Young's modulus, formation energy and elastic constant C11 of crystals of three elements

We consider 6 crystals of three elements. Their Young's modulus, formation energy and elastic constant C11 were calculated with Quantum ESPRESSO 7.5 at the PBE level and are listed below.

| crystal | structure | Young's modulus (GPa) | formation energy (eV/atom) | C11 (GPa) |
|---|---|---|---|---|
| MgSiN2 | P3m1 | 207.0 | -0.822 | 284 |
| ZnSnO3 | R32 | 135.4 | -1.474 | 256 |
| Al3GaP4 | P-43m | 120.4 | -0.583 | 125 |
| HfSiC2 | P-4m2 | 117.7 | -0.002 | 307 |
| GeSnO4 | F-43m | 51.1 | -1.329 | 103 |
| Cs2CdF4 | I4/mmm | 34.2 | -2.522 | 57 |

A tendency can be seen in the table: a higher elastic constant C11 mostly comes with a higher formation energy. MgSiN2 and Al3GaP4 form an exception: with elastic constant C11 values of 284 GPa and 125 GPa, the formation energy of MgSiN2 (-0.822 eV/atom) is lower than that of Al3GaP4 (-0.583 eV/atom).